## Calculated values for crystals of space group Cmmm that contain oxygen, transverse speed of sound, density and volume per atom

For 11 crystals of space group Cmmm that contain oxygen we calculated the transverse speed of sound, density and volume per atom with PET-OMAD-S, using UPET. The results are collected in the table below. Note for newcomers: the mean atomic mass column comes from the chemical formula, not from the calculations.

```
crystal      transverse speed of sound (km/s)  density (g/cm³)  mean atomic mass (u)  volume per atom (Å³)
WMo2O9                                   4.68             4.81                 43.31                  15.0
Sr3Ca3V4O14                              4.31             4.83                 33.79                  11.6
ZrSiO4                                   5.03             4.94                 30.55                  10.3
Si3SnO8                                  5.57             5.16                 27.58                   8.9
WSi3O8                                   5.05             6.26                 33.01                   8.8
Si2SnPbO8                                3.93             6.81                 42.51                  10.4
Zr4C3O                                   4.41             6.94                 52.12                  12.5
ScWO4                                    3.67             7.05                 48.80                  11.5
NbWO4                                    3.71             8.33                 56.79                  11.3
WSnO4                                    3.42             8.52                 61.09                  11.9
IrWO4                                    2.59            11.11                 73.34                  11.0
```

Of the crystals listed, Si3SnO8 has the highest transverse speed of sound (5.57 km/s) and IrWO4 has the lowest transverse speed of sound (2.59 km/s). The table shows an inverse tendency between mean atomic mass and transverse speed of sound. A higher mean atomic mass mostly comes with a lower transverse speed of sound. When WMo2O9 and Sr3Ca3V4O14 are compared, the tendency is reversed: WMo2O9 has the higher mean atomic mass, 43.31 u against 33.79 u, yet its transverse speed of sound is higher, 4.68 km/s against 4.31 km/s. Splitting the table by whether the crystals contain silicon gives a mean transverse speed of sound of 4.90 km/s for those 4 crystals and 3.83 km/s for the rest.